Table of mean nearest-neighbour distance, band gap and electron affinity for films with (100) faces

Using the unnamed code and HSE06, we calculated the mean nearest-neighbour distance, band gap and electron affinity of 7 films with (100) faces, and the table that follows lists them for each crystal.

```
crystal          crystal structure    film  mean nearest-neighbour distance (Å)  band gap (eV)  electron affinity (eV)
HfO2(100)                   P2_1/c  10.0 Å                                 2.03           5.25                     3.0
InAg2BS4(100)                  I-4   8.3 Å                                 2.12           2.19                     3.7
SrCu2SiS4(100)               I-42m  15.3 Å                                 2.28           2.53                     3.1
SrO2(100)                     Cmcm   7.7 Å                                 1.80           3.88                     1.2
Ga2O3(100)                    Pbcn  14.7 Å                                 1.91           4.07                     3.5
Sr2TiO4(100)                I4/mmm   5.8 Å                                 2.08           3.28                     1.3
Zn2GeSnAs4(100)                I-4   5.7 Å                                 2.44           0.47                     4.7
```

Crystals with a larger electron affinity tend to have a larger mean nearest-neighbour distance as well. You can see an exception in Ga2O3(100) and Sr2TiO4(100): Ga2O3(100) has the larger electron affinity of the two, 3.5 eV compared with 1.3 eV, and still its mean nearest-neighbour distance (1.91 Å) is smaller than that of Sr2TiO4(100) (2.08 Å). The electron affinity is largest for Zn2GeSnAs4(100), at 4.7 eV, and smallest for SrO2(100), at 1.2 eV.